Below are the lattice parameter a and Grüneisen parameter of 7 crystals of space group P3m1 that contain tin, all computed with PBEsol using VASP.

```
crystal   a (Å)  Grüneisen parameter at 300 K
BaGaSnH  4.5322                         1.181
SrGaSnH  4.4244                         1.220
CaGaSnH  4.3316                         1.307
SiSn     4.2031                         0.546
Si2Sn    4.1040                         0.489
Si3Sn    4.0138                         0.378
Si5Sn    3.9663                         0.383
```

Lattice parameter a and Grüneisen parameter mostly rise together: a larger lattice parameter a usually means a larger Grüneisen parameter. BaGaSnH and CaGaSnH are an exception. With 4.5322 Å against 4.3316 Å, BaGaSnH has the larger lattice parameter a, yet its Grüneisen parameter of 1.181 is smaller than the 1.307 of CaGaSnH. Averaged over the 4 crystals that contain silicon, the Grüneisen parameter is 0.449. For the others it is 1.236.